## Computed mean nearest-neighbour distance and surface energy for a set of films with (010) faces

The following table reports calculated mean nearest-neighbour distance and surface energy for 10 films with (010) faces, obtained with SevenNet-0 in SevenNet.

```
crystal         crystal structure    film  mean nearest-neighbour distance (Å)  surface energy (J/m²)
TaW(010)                     Cmmm  11.6 Å                                 2.74                   2.59
NbMo(010)                    Cmmm  11.5 Å                                 2.75                   2.37
TiNiSi(010)                  Pnma   5.5 Å                                 2.37                   1.86
CoNiSiGe(010)              Pmc2_1  17.5 Å                                 2.32                   1.66
Fe3Co(010)                   Cmmm   4.0 Å                                 2.31                   1.59
WMoSi4(010)                  Cmmm   3.9 Å                                 2.60                   1.54
SiGeO4(010)                    Pc  14.3 Å                                 1.65                   1.41
MgZnO2(010)                    Cm   8.2 Å                                 1.94                   1.13
NiPdSi(010)                  Amm2  11.2 Å                                 2.35                   1.08
Si2GeSnC2(010)                 Cm   6.9 Å                                 1.97                   0.84
```

In general, the mean nearest-neighbour distance increases with the surface energy, so that a higher surface energy mostly goes along with a larger mean nearest-neighbour distance. This trend is not without exceptions. CoNiSiGe(010) has a higher surface energy than WMoSi4(010) (1.66 J/m² against 1.54 J/m²), yet its mean nearest-neighbour distance is smaller (2.32 Å against 2.60 Å). A similar inversion also appears for Fe3Co(010) relative to NiPdSi(010): its surface energy is higher (1.59 J/m² against 1.08 J/m²), while its mean nearest-neighbour distance of 2.31 Å is smaller than the value of 2.35 Å obtained for NiPdSi(010). Averaged over the 6 crystals that contain silicon, the surface energy is 1.40 J/m², against 1.92 J/m² for the others. The surface energy ranges from 0.84 J/m² for Si2GeSnC2(010) to 2.59 J/m² for TaW(010).